Table: longitudinal speed of sound, elastic constant C44, mean nearest-neighbour distance and elastic constant C11 for crystals that contain cadmium

Below are the longitudinal speed of sound, elastic constant C44, mean nearest-neighbour distance and elastic constant C11 of 16 crystals that contain cadmium. None of these numbers comes from experiment. They were all calculated in UPET at the PET-OMAD-S level.

| crystal | longitudinal speed of sound (km/s) | C44 (GPa) | mean nearest-neighbour distance (Å) | C11 (GPa) |
|---|---|---|---|---|
| CdO (rock salt) | 5.0 | 48.08 | 2.35 | 205.5 |
| ZnCd3SeS3 (R3m) | 4.2 | 17.27 | 2.42 | 92.3 |
| GaCd3N (Pm-3m) | 3.5 | 11.18 | 2.46 | 104.0 |
| Zn2CdSe3 (P3m1) | 4.0 | 19.35 | 2.47 | 90.4 |
| CdHgS2 (P-4m2) | 3.6 | 24.25 | 2.53 | 86.4 |
| CdHgS2 (P3m1) | 3.6 | 12.44 | 2.53 | 80.7 |
| ZnCd2TeSe2 (P3m1) | 3.6 | 14.12 | 2.57 | 78.1 |
| ZnCd2HgSe4 (P-4m2) | 3.5 | 24.64 | 2.57 | 80.6 |
| Al2CdSe4 (spinel) | 4.5 | 41.15 | 2.57 | 86.2 |
| CdSnAs2 (I-42d) | 3.9 | 33.04 | 2.63 | 75.8 |
| Cd2Hg2Te3Se (R3m) | 2.9 | 10.95 | 2.75 | 62.5 |
| HgCdTe2 (P6_3mc) | 2.8 | 8.74 | 2.82 | 53.2 |
| MgIn4CdTe8 (F-43m) | 3.1 | 19.26 | 2.85 | 49.8 |
| CdSnSe2 (R-3m) | 3.7 | 29.07 | 2.87 | 90.1 |
| CdPbSe2 (R-3m) | 3.4 | 28.97 | 2.88 | 85.0 |
| RbCdSb (P4/nmm) | 2.6 | 9.07 | 3.18 | 42.4 |

The mean nearest-neighbour distance and the elastic constant C11 tend to move in opposite directions in this table. A crystal with a larger mean nearest-neighbour distance will most often have a lower elastic constant C11. A few may break the pattern. Here is a case that breaks the rule. CdSnSe2 has a mean nearest-neighbour distance of 2.87 Å, ZnCd2TeSe2 one of 2.57 Å. So the mean nearest-neighbour distance is larger for CdSnSe2. Its elastic constant C11 is 90.1 GPa, though, and that is higher than 78.1 GPa for ZnCd2TeSe2. For CdO the elastic constant C11 is 205.5 GPa. No crystal in the table goes above that. For RbCdSb it is 42.4 GPa, and none goes below. Look at the 4 crystals that contain tellurium. On average their elastic constant C11 is 60.9 GPa. For all the others it is 93.3 GPa.